We calculated the mean nearest-neighbour distance and density of 16 crystals that contain nitrogen with r2SCAN, using the unnamed plane-wave code, and collected the results in the table.

```
crystal       structure  mean nearest-neighbour distance (Å)  density (g/cm³)
Al5InN6              Cm                                1.902            4.131
AlIn4BN6           P3m1                                1.939            6.110
Al2GaInN4         P-42m                                1.944            5.171
Hf3Ti3N8           Imm2                                1.997            7.779
TaCo2N3            C2/m                                2.046           10.525
NbCr2WN2         P4/nmm                                2.070           10.437
ZrHf3Ti2N6         C2/m                                2.201           10.101
HfTaN2             Amm2                                2.208           14.534
YSc8Ga2BiN12       C2/m                                2.216            5.617
GaInN2           P4/mmm                                2.232            7.887
LuSc4N5            I4/m                                2.235            5.994
Re3N              P-6m2                                2.290           19.466
AlGaPN            I-4m2                                2.294            4.549
Y2GaInN4           R-3m                                2.322            6.796
In2SbN              R3m                                2.348            6.296
In4As2PN            R3m                                2.443            5.569
```

There is no clear tendency between density and mean nearest-neighbour distance among these crystals. In4As2PN has the largest mean nearest-neighbour distance, 2.443 Å, and Al5InN6 the smallest, 1.902 Å.